Crystals of two elements and their mean nearest-neighbour distance and density

Below you'll find the mean nearest-neighbour distance and density of 16 crystals of two elements. Everything was calculated in SIESTA 5.4.2 at the LDA level. Just to be clear, the mean atomic mass comes from the formula, not from the calculations.

```
crystal    structure  mean atomic mass (u)  mean nearest-neighbour distance (Å)  density (g/cm³)
HgTe     zinc blende                   164                               2.7971             8.09
NbW3      Cu3Au type                   161                               2.8387            16.54
IrRu          P4/mmm                   147                               2.6693            18.10
HfMo2    cubic Laves                   123                               2.7836            11.92
LiBi       CsCl type                   108                               3.0724             8.03
Hf6C5           C2/m                   103                               2.2158            13.10
NiSb2           Pnnm                   101                               2.5058             8.21
InNi       CsCl type                    87                               2.6601             9.94
Nb2Ge      CdI2 type                    86                               2.6070             8.15
WS2        CdI2 type                    83                               2.4058             8.21
VSe2       CdI2 type                    70                               2.4584             6.29
CoGe2       fluorite                    68                               2.4055             7.91
FeSe       NiAs type                    67                               2.4534             7.68
ZrS          WC type                    62                               2.5989             6.01
Fe3Ge     Cu3Au type                    60                               2.5098             8.92
AlN          WC type                    20                               2.0598             3.93
```

- The range of density runs from 3.93 g/cm³ for AlN up to 18.10 g/cm³ for IrRu.
- There's a general trend here: the higher the density, the higher the mean atomic mass, more or less.
- One exception is Hf6C5 against HgTe: Hf6C5 has the higher density (13.10 g/cm³ versus 8.09 g/cm³), but its mean atomic mass is lower, 103 u versus 164 u.
- The volume per atom is 33.7 Å³ for HgTe and 13.0 Å³ for Hf6C5. Since density is mean atomic mass divided by volume per atom, the larger volume makes HgTe less dense, heavier atoms and all.
- With density at 8.09 g/cm³ and 8.21 g/cm³, HgTe and NiSb2 are practically twins there, but not in mean atomic mass, where they have 164 u and 101 u.

With LDA, calculated volumes tend to be slightly too small, and so the densities are slightly too high.